For 7 crystals with the rutile structure, the lattice parameter a and minimum direct gap were calculated with PBE, using SIESTA 5.4.2. The results are collected in the table that follows.

| crystal | a (Å) | minimum direct gap (eV) |
|---|---|---|
| MgH2 | 4.5227 | 4.5 |
| TiO2 | 4.6419 | 1.8 |
| FeF2 | 4.7223 | 0.3 |
| HfO2 | 4.8684 | 3.8 |
| ZrO2 | 4.9010 | 3.5 |
| CdF2 | 5.1794 | 3.0 |
| CaBr2 | 6.8304 | 4.4 |

- The lattice parameter a ranges from 4.5227 Å for MgH2 to 6.8304 Å for CaBr2.
- In this table, the minimum direct gap and the lattice parameter a show no clear relation to each other.
- The lattice parameter a shows no uniform trend in the series TiO2 4.6419 Å, ZrO2 4.9010 Å, HfO2 4.8684 Å, even though only one element descends through its group.